### Band gaps in crystals that contain oxygen from calculations

For 8 crystals that contain oxygen, the band gaps were calculated with r2SCAN. The calculations were done in VASP. The table shows the results. These calculations start from structures that had already been relaxed with PBEsol. The mean atomic mass follows from the formula alone. No calculation was needed for it.

<table>
<tr><th>crystal</th><th>structure</th><th>band gap (eV)</th><th>mean atomic mass (u)</th></tr>
<tr><td>Li2Nb2Te3O3</td><td>R3</td><td>0.00</td><td>63</td></tr>
<tr><td>CoAgO2</td><td>R-3m</td><td>1.04</td><td>50</td></tr>
<tr><td>In2O3</td><td>R-3m</td><td>1.18</td><td>56</td></tr>
<tr><td>AlInAg2O4</td><td>P-31m</td><td>1.36</td><td>53</td></tr>
<tr><td>NaPO2</td><td>Imm2</td><td>2.21</td><td>21</td></tr>
<tr><td>Ti3SnO8</td><td>P3m1</td><td>3.99</td><td>33</td></tr>
<tr><td>Ca2As2O7</td><td>C2/m</td><td>4.14</td><td>31</td></tr>
<tr><td>ZrO2</td><td>C2/m</td><td>4.97</td><td>41</td></tr>
</table>

- The band gap ranges from 0.00 eV for Li2Nb2Te3O3 to 4.97 eV for ZrO2.
- In most cases, a larger band gap goes with a lower mean atomic mass.
- Comparing ZrO2 and NaPO2 shows an exception. The band gap is larger for ZrO2 (4.97 eV) than for NaPO2 (2.21 eV). The mean atomic mass, however, is higher for ZrO2 (41 u) than for NaPO2 (21 u).